### Maximum atomic spin moment and gap between filled and empty levels across point defects in crystals that contain oxygen

This screening covered 6 point defects in crystals that contain oxygen. Their maximum atomic spin moment and gap between filled and empty levels were computed with PBE0+D3(BJ) in the unnamed plane-wave code and are collected in the table. The atomic positions and cell shapes had already been relaxed with PBEsol, not with the method used for these calculations.

```
crystal    crystal structure                                                             defect  max. spin moment of an atom (μB)  gap between filled and empty levels (eV)
CaTiO3      cubic perovskite                                Ti-on-Ca antisite, cell of 40 atoms                               1.7                                       2.1
BaZrO3              P6_3/mmc                                          N-doped, cell of 30 atoms                               0.7                                       2.0
TiO2                    Imma  Er-doped, +3% biaxial strain in the (100) plane, cell of 30 atoms                               3.4                                       1.6
SnSiO4                  Cmmm                                         Bi-doped, cell of 48 atoms                               0.1                                       1.4
GaInO3                   R3c                                                           12.5% Zn                               0.1                                       0.0
MgZnGe2O6                 R3                                         Ag-doped, cell of 40 atoms                               0.4                                       0.0
```

Crystals with a larger gap between filled and empty levels tend to have a larger maximum atomic spin moment as well, though not without exceptions. The trend has exceptions. Bi-doped SnSiO4 has a larger gap between filled and empty levels than Ag-doped MgZnGe2O6 (1.4 eV against 0.0 eV), yet its maximum atomic spin moment, 0.1 μB, is smaller than that of Ag-doped MgZnGe2O6, 0.4 μB.